The table lists the volume per atom and maximum atomic spin moment of 7 crystals of four elements. The values were calculated with PBE in VASP. The mean atomic mass was not computed in the calculations. It is derived from the formula.

```
crystal,structure,volume per atom (Å³),mean atomic mass (u),max. spin moment of an atom (μB)
CrCo2SiB,Cmcm,10.34,41.75,1.2
MgVSO2,P4/mmm,13.80,27.86,1.0
MnAl10Ni2Mo2,Cm,14.89,42.27,2.9
Nb4Mn2Si3Ge2,Ibam,15.01,64.64,2.3
Mg2Ni4Ag6B,Fd-3m,15.22,72.42,0.0
ScMnSiGe2,Cmmm,17.16,54.65,0.0
La2Zn3Ni3Si3,P-62m,17.48,66.75,0.0
```

The table shows a tendency. The larger the maximum atomic spin moment, the smaller the volume per atom, in most cases. MnAl10Ni2Mo2 and CrCo2SiB are an exception. MnAl10Ni2Mo2 has the larger maximum atomic spin moment (2.9 μB against 1.2 μB). Yet its volume per atom is larger, at 14.89 Å³ against 10.34 Å³. Nb4Mn2Si3Ge2 is another exception. Its maximum atomic spin moment of 2.3 μB is larger than that of MgVSO2 (1.0 μB), yet its volume per atom of 15.01 Å³ is larger than the 13.80 Å³ of MgVSO2. The table holds 3 crystals that contain manganese. The mean maximum atomic spin moment is 1.7 μB for these and 0.6 μB for the rest. With PBE, volumes are usually a little too large. As a result, densities are a little too low.